Minimum optical phonon frequency and Debye temperature of crystals of space group Cmmm

Using the unnamed code with PBE, the minimum optical phonon frequency and Debye temperature were calculated for 13 crystals of space group Cmmm, and the results are collected in the table below.

```
crystal	min. optical phonon at Γ (cm⁻¹)	elastic Debye temperature (K)
NbOsO4	-342.5	509.09
NaLaZr2O6	-122.5	558.20
NaLaHf2O6	-107.2	488.33
NbCrO4	-100.3	651.91
Mo2P3F3	-81.6	415.90
BaSrPb2O6	-81.4	339.14
Li7Pb2	37.8	259.27
TaIrO4	38.0	388.59
Ti2Sn3O10	62.5	588.50
TiNb	63.2	302.21
HfNbO4	107.2	495.77
Al6CoNi3Ru2	108.6	534.97
TiWO4	148.1	575.17
```

Looking at the minimum optical phonon frequency, the two ends of the range are TiWO4 with 148.1 cm⁻¹ and NbOsO4 with -342.5 cm⁻¹. No clear tendency links the Debye temperature to the minimum optical phonon frequency in these results. For the crystals that contain titanium, 3 in total, the mean minimum optical phonon frequency is 91.3 cm⁻¹. For the rest it is -54.4 cm⁻¹.

It is worth explaining the negative values in the phonon table. They are imaginary frequencies, and an imaginary frequency indicates that the structure is unstable in its current form.